### Calculated mean nearest-neighbour distance and density of crystals that contain zinc

We calculate the mean nearest-neighbour distance and density of 12 crystals that contain zinc. We use PET-MAD-S 1.6+D3(BJ) and run the calculations in UPET. The table below shows the results. The column of mean atomic mass needs no calculation. The formula determines it.

```
crystal	structure	mean atomic mass (u)	mean nearest-neighbour distance (Å)	density (g/cm³)
MgZnSi2N4	Pc	25.2	1.813	4.06
Mg2ZnO3	C2/m	27.0	2.093	4.82
MgZnNF	P-6m2	30.7	2.017	4.35
MgZnCl4	P-4m2	38.6	2.311	2.61
ZnCdF4	Cmmm	42.3	2.050	5.31
MgZn3Hg2O6	C2	59.8	2.011	7.44
ZnSe	P6_222	72.2	2.479	5.92
ZnCdAsBr	R3m	83.2	2.486	4.93
Zn2TeSe	P3m1	84.3	2.492	5.57
ZnCdTe2	Pmn2_1	108.2	2.676	5.78
Zn2Hg2TeSe3	Pm	112.1	2.543	6.91
ZnPbTe2	P-6m2	131.9	2.769	5.72
```

- As a rule, a higher mean atomic mass comes with a larger mean nearest-neighbour distance. The rule is a tendency, not a law.
- Mg2ZnO3 has a mean atomic mass of 27.0 u and a mean nearest-neighbour distance of 2.093 Å. MgZn3Hg2O6 has a higher mean atomic mass, 59.8 u. Its mean nearest-neighbour distance, 2.011 Å, is nonetheless smaller. This pair goes against the trend.
- MgZnSi2N4 shows the smallest mean nearest-neighbour distance, 1.813 Å. ZnPbTe2 shows the largest, 2.769 Å.